Table of density and maximum zone-centre phonon frequency without LO shift for a set of crystals that contain nitrogen

The table below lists the density and maximum zone-centre phonon frequency without LO shift of 10 crystals that contain nitrogen, as calculated with PET-OMAD-S in UPET. The mean atomic mass is included for reference. It is obtained from the formula and does not depend on the calculations.

| crystal | density (g/cm³) | max. phonon at Γ, no LO shift (cm⁻¹) | mean atomic mass (u) |
|---|---|---|---|
| ScInN2 (I4_1/amd) | 6.6 | 512 | 47 |
| Hf2W3N5 (R-3m) | 15.4 | 567 | 98 |
| Hf4TiN5 (C2/m) | 12.5 | 582 | 83 |
| NbMoN2 (P-3m1) | 8.8 | 587 | 54 |
| YSc3In2N6 (C2/m) | 6.1 | 604 | 45 |
| Sc4GaN5 (C2/m) | 4.9 | 626 | 32 |
| TaAlN (P4/nmm) | 9.5 | 664 | 74 |
| Sc3In2BN6 (P3m1) | 6.0 | 670 | 38 |
| HfW5CN5 (P3m1) | 15.5 | 697 | 98 |
| Ta5VN6 (Cm) | 13.2 | 723 | 87 |

Within this set of crystals, the density gives no reliable indication of the maximum zone-centre phonon frequency without LO shift. The values of maximum zone-centre phonon frequency without LO shift are bounded by those of Ta5VN6 and ScInN2, at 723 cm⁻¹ and 512 cm⁻¹ respectively.